## The maximum atomic spin moments of crystals of space group Pmm2 that contain platinum

For 11 crystals of space group Pmm2 that contain platinum we have calculated the maximum atomic spin moments with r2SCAN, using VASP 6.6.1, and the results are collected in the following table. The crystal structures had been relaxed beforehand with another method, PBE. The mean atomic mass needs no calculation of this kind, since the formula determines it.

| crystal | mean atomic mass (u) | max. spin moment of an atom (μB) |
|---|---|---|
| Co4Ni2Cu5Pt | 72.2 | 2.01 |
| Co4NiCu5Pt2 | 83.5 | 2.06 |
| Fe3CoNi5Pt3 | 92.1 | 3.32 |
| Co4Cu5Pt3 | 94.9 | 2.12 |
| NiCu2Pt | 95.2 | 0.66 |
| Fe3CoNi4Pt4 | 103.5 | 3.38 |
| Fe2Ni2PdPt3 | 115.1 | 3.45 |
| Co2Ni2PdPt3 | 115.9 | 2.24 |
| Fe3CoAg4Pt4 | 119.9 | 3.41 |
| CoNiPt2 | 126.9 | 2.15 |
| MnCoPd3Pt3 | 127.3 | 4.11 |

A larger maximum atomic spin moment mostly goes together with a higher mean atomic mass in this table, although some crystals depart from this. Exceptions exist, and Fe3CoNi4Pt4 and CoNiPt2 provide one. Although Fe3CoNi4Pt4 has the larger maximum atomic spin moment of the two, 3.38 μB against 2.15 μB, its mean atomic mass of 103.5 u is lower than that of CoNiPt2, 126.9 u. The largest maximum atomic spin moment in the table belongs to MnCoPd3Pt3 (4.11 μB), the smallest to NiCu2Pt (0.66 μB).